**Project table of crystals that contain titanium with Poisson's ratio, volume per atom, transverse speed of sound and density**

Below are calculated Poisson's ratio, volume per atom, transverse speed of sound and density for 12 crystals that contain titanium. The method throughout is PET-MAD-S 1.6, and the code is UPET 0.3.1.

| crystal | Poisson's ratio | volume per atom (Å³) | transverse speed of sound (km/s) | density (g/cm³) |
|---|---|---|---|---|
| HfTiC2 (P4/nmm) | 0.185 | 11.4 | 4.388 | 9.087 |
| TiNbSi2 (R-3m) | 0.323 | 16.4 | 3.273 | 4.972 |
| TiAl3 (Cu3Au type) | 0.218 | 15.5 | 4.395 | 3.447 |
| TiAlRhRu (P4mm) | 0.263 | 14.0 | 3.526 | 8.266 |
| Hf3Ti3CN5 (P2/m) | 0.238 | 10.8 | 3.926 | 9.762 |
| TiRu3 (Immm) | 0.316 | 14.1 | 3.077 | 10.352 |
| TiWMo2Ge8 (Pm) | 0.215 | 15.8 | 3.407 | 8.799 |
| TiVSi4 (Amm2) | 0.216 | 13.4 | 4.744 | 4.376 |
| TiNb3N4 (Imm2) | 0.172 | 10.6 | 5.354 | 7.477 |
| TiTaNb2N4 (R3m) | 0.317 | 10.5 | 3.336 | 9.290 |
| ZrTi2SnS8 (C2/m) | 0.244 | 21.9 | 2.881 | 3.549 |
| TiWO5 (Cc) | 0.261 | 11.4 | 3.102 | 6.498 |

No crystal in the table has a Poisson's ratio above that of TiNbSi2 (0.323) or below that of TiNb3N4 (0.172). The transverse speed of sound and the Poisson's ratio mostly move in opposite directions here, with a few crystals out of step. An exception to watch for is TiTaNb2N4. Its transverse speed of sound of 3.336 km/s is above the 2.881 km/s of ZrTi2SnS8, and still its Poisson's ratio (0.317) is higher than that of ZrTi2SnS8 (0.244). Another case is TiNbSi2 against TiRu3. With 3.273 km/s, TiNbSi2 has a higher transverse speed of sound than TiRu3 with 3.077 km/s, and still the Poisson's ratio of TiNbSi2, 0.323, is higher than that of TiRu3, 0.316.